Calculated mean nearest-neighbour distance and formation energy for crystals that contain titanium

Calculations with MACE-MPA-0 in MACE supplied the mean nearest-neighbour distance and formation energy for the 8 crystals that contain titanium listed here.

```
crystal	mean nearest-neighbour distance (Å)	formation energy (eV/atom)
BaSrTi2O6 (Pmm2)	2.0814	-3.26
LuTiAl2O6 (P4/mmm)	1.9743	-2.84
LiTi2BiO6 (P4/mmm)	2.0899	-2.49
BaTiSnPbO6 (F-43m)	2.1734	-2.38
Zr2HfTiNbN5 (Imm2)	2.2038	-1.60
TiFe2Sn (Heusler)	2.6144	-0.25
Ti2InGe (P6_3/mmc)	2.6133	-0.20
TiW2 (cubic Laves)	2.7975	0.07
```

A higher formation energy usually goes along with a larger mean nearest-neighbour distance, although the pattern is not strict. The tendency does not hold everywhere. For LuTiAl2O6, the formation energy is -2.84 eV/atom, above the -3.26 eV/atom of BaSrTi2O6, but the mean nearest-neighbour distance of LuTiAl2O6, 1.9743 Å, is smaller than that of BaSrTi2O6, 2.0814 Å. A mean formation energy of -2.74 eV/atom is found for the 4 entries that contain oxygen, compared with -0.49 eV/atom for the rest. The spread in formation energy is bounded by BaSrTi2O6, at -3.26 eV/atom, and TiW2, at 0.07 eV/atom.